Computed defect formation energy, outward shift of the neighbours and maximum shift of a host atom for silicon vacancies in crystals that contain tin

Below, 9 silicon vacancies in crystals that contain tin with their defect formation energy, outward shift of the neighbours and maximum shift of a host atom, each value calculated at the PBEsol level in GPAW 26.7.0.

```
crystal    crystal structure                                                      defect  defect formation energy (eV)  mean outward shift of neighbours (Å)  max. shift of a host atom (Å)
Si4Ge5Sn                 R3m                  Si vacancy (site 2 of 4), cell of 29 atoms                          2.48                                  −0.3                            0.4
Si4GeSnC4               P3m1                  Si vacancy (site 3 of 4), cell of 29 atoms                          4.22                                   0.4                            0.5
Si5GeSn2               P-42m  Si vacancy (next to 1 Ge, 1 Si and 2 Sn), cell of 31 atoms                          1.96                                  −0.2                            0.5
Si7GeSn4                  Pm                  Si vacancy (site 5 of 7), cell of 23 atoms                          1.64                                  −0.4                            0.5
Si3Ge4Sn                P3m1                  Si vacancy (site 1 of 3), cell of 31 atoms                          2.72                                  −0.1                            0.5
Si3Ge3Sn2               P3m1                  Si vacancy (site 1 of 3), cell of 31 atoms                          2.05                                  −0.5                            1.5
Si5Sn                 P2_1/m                  Si vacancy (site 3 of 5), cell of 23 atoms                          2.14                                  −0.5                            1.9
Si3Ge2Sn                P3m1        Si vacancy (next to 3 Si and 1 Sn), cell of 23 atoms                          1.13                                  −0.5                            2.0
Si3Sn                    R3m        Si vacancy (next to 3 Si and 1 Sn), cell of 27 atoms                          1.60                                  −0.5                            2.1
```

The largest maximum shift of a host atom in the table belongs to the Si vacancy in Si3Sn (2.1 Å), the smallest to the Si vacancy in Si4Ge5Sn (0.4 Å). Crystals with a larger outward shift of the neighbours tend to have a smaller maximum shift of a host atom, though not without exceptions. The Si vacancy in Si4GeSnC4 goes against this: its outward shift of the neighbours is larger than that of the Si vacancy in Si4Ge5Sn (0.4 Å against −0.3 Å), yet its maximum shift of a host atom is larger (0.5 Å against 0.4 Å). All defects are neutral. Energies refer to atoms exchanged with the pure elements.